## Crystals of two elements: formation energy and elastic constant C11

The formation energy and elastic constant C11 given here for 10 crystals of two elements are computed values. They come from PET-OMAD-S calculations carried out with UPET.

| crystal | structure | formation energy (eV/atom) | C11 (GPa) |
|---|---|---|---|
| Ge3N4 | P6_3/m | −0.199 | 293.04 |
| Ta3Al5 | P4/mmm | −0.219 | 192.80 |
| Si13C | R3 | 0.043 | 185.80 |
| TaCu | CsCl type | 0.194 | 154.06 |
| GaAu3 | Cu3Au type | −0.059 | 138.69 |
| Zn3In2 | R-3m | 0.086 | 98.53 |
| CaSi2 | P6/mmm | −0.399 | 96.70 |
| Ge2Sn | I4_1/amd | 0.044 | 92.64 |
| Mg3Bi | Cu3Au type | −0.152 | 63.21 |
| La8Se | P-62m | −0.462 | 28.34 |

The formation energy of TaCu is the highest in this set, at 0.194 eV/atom. At the other end, La8Se has a formation energy of −0.462 eV/atom. Elastic constant C11 and formation energy show no clear relation in this table. Zn3In2 and CaSi2 have nearly the same elastic constant C11, at 98.53 GPa and 96.70 GPa. Their formation energies differ clearly, at 0.086 eV/atom and −0.399 eV/atom.